**Point defects in crystals that contain iron compared by change in volume per atom and distance to the site's neighbours**

The table lists change in volume per atom and distance to the site's neighbours for 18 point defects in crystals that contain iron, all calculated with PET-OMat-S in UPET.

| crystal | crystal structure | defect | change in volume (%) | mean distance to neighbours (Å) |
|---|---|---|---|---|
| BiFeO3 | R3c | Ti-doped, cell of 30 atoms | 0.35 | 2.0152 |
| Fe2B | I4/mcm | 6.25% C | -0.15 | 2.1542 |
| Fe2Ni2B3 | C2/c | 8.33% P | 2.49 | 2.2643 |
| FeNiSi4 | R-3m | Co-doped, cell of 24 atoms | -0.28 | 2.3204 |
| Fe8Co3Ni | Pm-3m | Ge-doped, cell of 24 atoms | -0.35 | 2.3781 |
| MnFe5 | P-3m1 | 3.33% Cr | 0.31 | 2.4507 |
| LaFeNi4 | P-6m2 | 8.33% Co | 0.08 | 2.4553 |
| Fe3CoB2 | Fmm2 | 16.7% Mn, +1.6% biaxial strain in the (010) plane | 0.46 | 2.4825 |
| Fe3Ge | Fm-3m | Ni-doped, cell of 32 atoms | 0.37 | 2.4939 |
| Fe | bcc | Mo-doped, cell of 32 atoms | 1.41 | 2.4946 |
| Fe11Si5 | Pm-3m | 5% Sb | 1.60 | 2.5261 |
| Fe2Co3Ni3 | Pmmm | 8.33% Pt | 1.70 | 2.5620 |
| Al2FeIr | Heusler | 6.25% Zn | 0.27 | 2.5631 |
| VFe2Sn | Heusler | 12.5% Sb | -0.02 | 2.5666 |
| FeCo2Ge | Heusler | Sb-doped, cell of 32 atoms | 1.73 | 2.5678 |
| FeTe2 | Pnnm | Sb-doped, cell of 24 atoms | -0.34 | 2.5800 |
| FeCo2Ni | P4/mmm | 12.5% Au | 2.23 | 2.5884 |
| FePd | R-3m | 12.5% Ni | -2.22 | 2.6554 |

The distance to the site's neighbours does not follow the change in volume per atom in any clear way across these crystals. Of the crystals in the table, Fe2Ni2B3 with 8.33% P has the largest change in volume per atom, 2.49 %, and FePd with 12.5% Ni the smallest change in volume per atom, -2.22 %.